**Computed maximum zone-centre phonon frequency without LO shift, minimum optical phonon frequency and lattice parameter c for a set of crystals of space group R-3c that contain oxygen**

The table lists the maximum zone-centre phonon frequency without LO shift, minimum optical phonon frequency and lattice parameter c of 7 crystals of space group R-3c that contain oxygen, all calculated with LDA in CP2K.

| crystal | max. phonon at Γ, no LO shift (cm⁻¹) | min. optical phonon at Γ (cm⁻¹) | c (Å) |
|---|---|---|---|
| Al2O3 | 754.14 | 308.2 | 12.878 |
| CrBO3 | 1264.15 | 274.3 | 13.994 |
| GaBO3 | 1255.16 | 221.7 | 14.065 |
| Y2O3 | 597.16 | 160.3 | 14.701 |
| InBO3 | 1246.47 | 152.5 | 15.307 |
| In2O3 | 605.40 | 126.5 | 14.412 |
| YAlO3 | 781.61 | 26.2 | 12.439 |

The largest lattice parameter c belongs to InBO3 (15.307 Å), the smallest lattice parameter c to YAlO3 (12.439 Å). The lattice parameter c does not follow the maximum zone-centre phonon frequency without LO shift in any clear way within this set. Averaged over the 3 crystals that contain boron, the lattice parameter c is 14.455 Å. For the remaining crystals it is 13.607 Å.